Computed values of Young's modulus and elastic constant C44 for crystals of four elements

The Young's modulus and elastic constant C44 of 12 crystals of four elements were obtained from PET-MAD-S 1.6 calculations run in UPET, and the results are tabulated here.

| crystal | Young's modulus (GPa) | C44 (GPa) |
|---|---|---|
| InCuSeS (P-4) | 59.49 | 33.6 |
| TiCu2HgTe4 (I-42m) | 35.09 | 17.1 |
| K2Cd2SbP (P3m1) | 27.73 | 4.3 |
| SrTiZn6Ge3 (P-6) | 89.20 | 36.8 |
| Li2HfWO6 (P4/m) | 222.59 | 55.5 |
| Rb4VGaF12 (P-3m1) | 29.96 | 8.6 |
| CuGePF (P4/mmm) | 112.81 | 29.9 |
| GeSn2Te2Se (P3m1) | 44.69 | 26.1 |
| TiNb2CN2 (I4/mmm) | 324.79 | 100.1 |
| Mg3Zn3Se2S4 (R3) | 63.37 | 19.8 |
| K2ZrWS6 (P4/mmm) | 105.66 | 28.2 |
| Al3Ga2AsP4 (R3m) | 115.51 | 41.0 |

The calculated Young's modulus was highest for TiNb2CN2 (324.79 GPa) and lowest for K2Cd2SbP (27.73 GPa). Where the elastic constant C44 was higher, the Young's modulus was usually higher too. One counterexample was InCuSeS, whose elastic constant C44 of 33.6 GPa was higher than that of K2ZrWS6, at 28.2 GPa. Its Young's modulus, 59.49 GPa, was nevertheless lower than the 105.66 GPa found for K2ZrWS6.

Some of these crystals exist only on paper, and calculations of this kind could not show whether all of them can be made.